Work function and mean nearest-neighbour distance for films that contain silicon: calculated values

The table below gives the work function and mean nearest-neighbour distance of 10 films that contain silicon, as calculated with PBEsol in Quantum ESPRESSO 7.5.

| crystal | crystal structure | film | work function (eV) | mean nearest-neighbour distance (Å) |
|---|---|---|---|---|
| NbSiC2(11-20) | P6_3mc | 4.8 Å | 4.1 | 1.88 |
| V2SiS2N2(11-20) | P-6m2 | 7.5 Å | 5.4 | 1.96 |
| TiCoSi4(010) | Amm2 | 3.5 Å | 4.7 | 2.34 |
| PdSi(001) | Pnma | 6.1 Å | 4.6 | 2.41 |
| TiSi2(001) | Cmcm | 3.6 Å | 4.3 | 2.44 |
| In2Si13(001) | – | 10 Å, In at the surface | 4.0 | 2.49 |
| TiWSi2Ge2(110) | F222 | 8.2 Å | 4.3 | 2.52 |
| ZrPtSi(001) | Pnma | 15.1 Å | 4.0 | 2.55 |
| MgScPtSi(10-10) | P6_3mc | 7.5 Å | 3.3 | 2.57 |
| CaSi2(11-20) | CdI2 type | 15.5 Å | 4.0 | 2.59 |

The largest work function in the table is found for V2SiS2N2(11-20) (5.4 eV), and the smallest for MgScPtSi(10-10) (3.3 eV). Where the work function is larger, the mean nearest-neighbour distance is mostly smaller. An exception is seen with PdSi(001) and NbSiC2(11-20): PdSi(001) has the larger work function (4.6 eV against 4.1 eV), yet its mean nearest-neighbour distance (2.41 Å) is larger than that of NbSiC2(11-20) (1.88 Å).